The gap between filled and empty levels and maximum atomic spin moment of point defects in crystals that contain magnesium

The table below lists the gap between filled and empty levels and maximum atomic spin moment of 10 point defects in crystals that contain magnesium, all of which were calculated with r2SCAN+rVV10 in VASP 6.6.1. Before these calculations, the structures of the crystals had been relaxed with a different method, r2SCAN.

| crystal | crystal structure | defect | gap between filled and empty levels (eV) | max. spin moment of an atom (μB) |
|---|---|---|---|---|
| MgMnO2 | P2_1/m | Mn-on-Mg antisite (site 2 of 2), cell of 32 atoms | 1.744 | 4.47 |
| Mg2ZrO4 | I-42d | 12.5% N | 1.518 | 0.56 |
| Mg4AsBr3Cl2 | P-62m | Mg vacancy (next to 2 As and 3 Br), cell of 29 atoms | 1.462 | 0.36 |
| MgGeP2 | I-42d | Sn-doped, cell of 32 atoms | 0.548 | 0.42 |
| MgAl2O4 | spinel | Ge-doped, cell of 56 atoms | 0.427 | 0.35 |
| MgTiO3 | R-3 | 12.5% Nb | 0.000 | 0.14 |
| Mg2Hf3O8 | P6_3mc | Hf vacancy, cell of 25 atoms | 0.000 | 0.00 |
| MgZnO2 | Pmmn | 25% Na | 0.000 | 0.17 |
| Mg4ZnCdO6 | P2/m | Mg vacancy (site 2 of 2), cell of 23 atoms | 0.000 | 0.40 |
| Mg4CdSe5 | R3m | Mg vacancy (site 3 of 4), cell of 29 atoms | 0.000 | 0.28 |

In most cases, the crystals with a larger gap between filled and empty levels are also the ones whose maximum atomic spin moment is larger, so the two properties tend to rise together. An example that breaks the trend is Ge-doped MgAl2O4, whose gap between filled and empty levels of 0.427 eV is larger than the 0.000 eV of the Mg vacancy in Mg4ZnCdO6, but whose maximum atomic spin moment of 0.35 μB is smaller than the 0.40 μB of the Mg vacancy in Mg4ZnCdO6.